**Maximum shift of a host atom, defect formation energy and density of states near the Fermi level of rhenium vacancies**

We calculated the maximum shift of a host atom, defect formation energy and density of states near the Fermi level of 11 rhenium vacancies with PBEsol in VASP. The table gives the values.

```
crystal    crystal structure                                      defect  max. shift of a host atom (Å)  defect formation energy (eV)  DOS within 0.4 eV of the Fermi level (states/eV per atom)
Re3As2S3               P-62m                Re vacancy, cell of 23 atoms                          0.106                          -0.8                                                       0.56
NbReSi                 P-62m                Re vacancy, cell of 26 atoms                          0.373                           0.9                                                       0.49
ReMoTe2S2               Imm2                Re vacancy, cell of 23 atoms                          0.187                           2.4                                                       0.40
AlRe2                 I4/mmm                Re vacancy, cell of 26 atoms                          0.087                           2.7                                                       0.48
RuRe                    R-3m                Re vacancy, cell of 31 atoms                          0.058                           3.1                                                       0.99
IrRe3                 I4/mmm  Re vacancy (site 2 of 2), cell of 31 atoms                          0.058                           3.2                                                       0.80
Re                       hcp                Re vacancy, cell of 35 atoms                          0.037                           3.7                                                       0.89
Ru3Re               P6_3/mmc                Re vacancy, cell of 23 atoms                          0.044                           3.8                                                       0.89
Re2C                P6_3/mmc                Re vacancy, cell of 23 atoms                          0.109                           4.7                                                       0.38
Re3WB8                  Imm2  Re vacancy (site 2 of 2), cell of 23 atoms                          0.048                           5.8                                                       0.28
VReB4                  P-6m2                Re vacancy, cell of 23 atoms                          0.033                           6.7                                                       0.46
```

The maximum shift of a host atom and the defect formation energy mostly ran in opposite directions: crystals with a larger maximum shift of a host atom generally showed a lower defect formation energy. The Re vacancy in Re2C did not follow this tendency. Its maximum shift of a host atom was larger than that of the Re vacancy in RuRe (0.109 Å against 0.058 Å), yet its defect formation energy was higher, at 4.7 eV against 3.1 eV. Another exception was found for the Re vacancy in ReMoTe2S2 and the Re vacancy in Re3As2S3. Although the maximum shift of a host atom of the Re vacancy in ReMoTe2S2 was larger (0.187 Å, compared with 0.106 Å for the Re vacancy in Re3As2S3), its defect formation energy of 2.4 eV was higher than the -0.8 eV of the Re vacancy in Re3As2S3.

Each defect was neutral, and its energy was calculated for exchange of atoms with the pure elements.